The table holds calculated elastic constant C33 and elastic constant C11 for 7 crystals that contain rhenium. The method was optB88-vdW, and the program was CP2K 2026.2.

| crystal | structure | C33 (GPa) | C11 (GPa) |
|---|---|---|---|
| ReTeS | R3m | 61.18 | 84 |
| ReSeS | R3m | 54.33 | 89 |
| ReTe2 | P6_3/mmc | 40.43 | 97 |
| ReTeS | P6_3mc | 57.53 | 107 |
| ReSnS4 | P-6m2 | 48.51 | 155 |
| TaReS4 | P-6m2 | 73.06 | 162 |
| ReWSe2S2 | P-6m2 | 50.36 | 165 |

Is the elastic constant C11 related to the elastic constant C33 here? The table shows no clear link. On average, the elastic constant C11 is 96 GPa for the crystals that contain tellurium, of which there are 3. It is 143 GPa for the rest. ReWSe2S2 has the highest elastic constant C11 in the table, 165 GPa. The lowest elastic constant C11 belongs to ReTeS (R3m), with 84 GPa.